The following table gathers 16 crystals that contain oxygen, together with their volumes per atom as calculated at the r2SCAN+rVV10 level in VASP 6.6.1. Unlike the other columns, the mean atomic mass was not calculated but simply follows from the formula of each crystal.

<table>
<tr><th>crystal</th><th>structure</th><th>mean atomic mass (u)</th><th>volume per atom (Å³)</th></tr>
<tr><td>MgZnO2</td><td>Pmn2_1</td><td>30.42</td><td>11.74</td></tr>
<tr><td>NaVO2</td><td>C2/m</td><td>26.48</td><td>10.15</td></tr>
<tr><td>ZrHfGe2O8</td><td>I-4m2</td><td>45.25</td><td>11.70</td></tr>
<tr><td>BiO2</td><td>fluorite</td><td>80.33</td><td>13.36</td></tr>
<tr><td>Mg2ZnCu3O6</td><td>Pm</td><td>33.39</td><td>9.68</td></tr>
<tr><td>CrMoO6</td><td>Amm2</td><td>30.49</td><td>13.83</td></tr>
<tr><td>MgCd2Sn3O6</td><td>P4mm</td><td>58.44</td><td>16.61</td></tr>
<tr><td>Ca2TaBiO6</td><td>P2_1/c</td><td>56.61</td><td>13.78</td></tr>
<tr><td>BaSn2PbO6</td><td>P4/mmm</td><td>67.79</td><td>13.66</td></tr>
<tr><td>SnPbO2</td><td>Pbcm</td><td>89.48</td><td>18.60</td></tr>
<tr><td>ZnSnO3</td><td>R3m</td><td>46.42</td><td>11.72</td></tr>
<tr><td>SiGe3O8</td><td>Pmmm</td><td>31.16</td><td>8.98</td></tr>
<tr><td>CdTiO3</td><td>Pna2_1</td><td>41.65</td><td>10.98</td></tr>
<tr><td>GeSnO3</td><td>R-3</td><td>47.87</td><td>15.19</td></tr>
<tr><td>YClO</td><td>P4/nmm</td><td>46.79</td><td>16.66</td></tr>
<tr><td>In2O</td><td>Pn-3m</td><td>81.88</td><td>20.95</td></tr>
</table>

The volume per atom is largest for In2O, at 20.95 Å³, and smallest for SiGe3O8, at 8.98 Å³. As a rule, though not without exceptions, the crystals whose mean atomic mass is higher are also those whose volume per atom is larger. You can see an exception in BiO2 and YClO: BiO2 has the higher mean atomic mass of the two, 80.33 u compared with 46.79 u, and still its volume per atom (13.36 Å³) is smaller than that of YClO (16.66 Å³). Compare ZnSnO3 and YClO: their mean atomic mass is almost the same (46.42 u and 46.79 u), but their volume per atom clearly differs, 11.72 Å³ against 16.66 Å³. The calculations cannot tell us whether each of these crystals can be made, and a few of them exist only on paper.